**Values of band gap and elastic constant C13 in crystals of space group P4/nmm that contain nitrogen**

The table below lists the band gap and elastic constant C13 of 8 crystals of space group P4/nmm that contain nitrogen, all calculated with PBE in VASP.

```json
[
  {"crystal": "TaNbN", "band gap (eV)": 0.00, "C13 (GPa)": 184.91},
  {"crystal": "TaRuN", "band gap (eV)": 0.00, "C13 (GPa)": 179.74},
  {"crystal": "TaVN", "band gap (eV)": 0.00, "C13 (GPa)": 166.47},
  {"crystal": "ScInN2", "band gap (eV)": 0.54, "C13 (GPa)": 122.23},
  {"crystal": "InAlN2", "band gap (eV)": 1.43, "C13 (GPa)": 120.80},
  {"crystal": "YInN2", "band gap (eV)": 0.74, "C13 (GPa)": 109.46},
  {"crystal": "SrTiN2", "band gap (eV)": 0.81, "C13 (GPa)": 66.78},
  {"crystal": "BaZnNF", "band gap (eV)": 1.55, "C13 (GPa)": 44.55}
]
```

As a rule, though not a strict one, the elastic constant C13 decreases as the band gap increases. The trend does not hold for InAlN2 and YInN2. Although the band gap of InAlN2 is larger (1.43 eV versus 0.74 eV), its elastic constant C13 (120.80 GPa) is higher than that of YInN2 (109.46 GPa).